### Computed change in volume per atom and maximum gap near the Fermi level for a set of sodium-doped crystals

The following table gives 10 sodium-doped crystals together with their change in volume per atom and maximum gap near the Fermi level, as obtained from PBEsol calculations run in VASP 6.6.1.

```
crystal      crystal structure                      defect  change in volume (%)  max. gap near the Fermi level (eV)
Mg3CdF8                   Cmcm  Na-doped, cell of 24 atoms                  3.29                                 5.2
MgAlInO4                   R3m  Na-doped, cell of 28 atoms                  2.24                                 2.5
LiTaGeO5                  C2/c  Na-doped, cell of 32 atoms                  2.20                                 3.8
Cu2ZnSnS4                  I-4  Na-doped, cell of 32 atoms                  1.87                                 0.3
CaCd2P2                  P-3m1  Na-doped, cell of 30 atoms                  0.04                                 0.9
BaSr7Ti8O24              Pm-3m  Na-doped, cell of 40 atoms                 −0.33                                 1.9
KZnF3         cubic perovskite  Na-doped, cell of 40 atoms                 −0.61                                 3.6
KLaTi2O6                  Pmm2  Na-doped, cell of 40 atoms                 −0.72                                 1.9
Ba2TaGaO6                Fm-3m  Na-doped, cell of 40 atoms                 −0.80                                 4.0
K3SbO4                    P2/c  Na-doped, cell of 32 atoms                 −2.09                                 2.0
```

The maximum gap near the Fermi level is largest for Na-doped Mg3CdF8 (5.2 eV) and smallest for Na-doped Cu2ZnSnS4 (0.3 eV). The change in volume per atom and the maximum gap near the Fermi level seem to vary independently in this set of crystals, with no clear pattern linking them.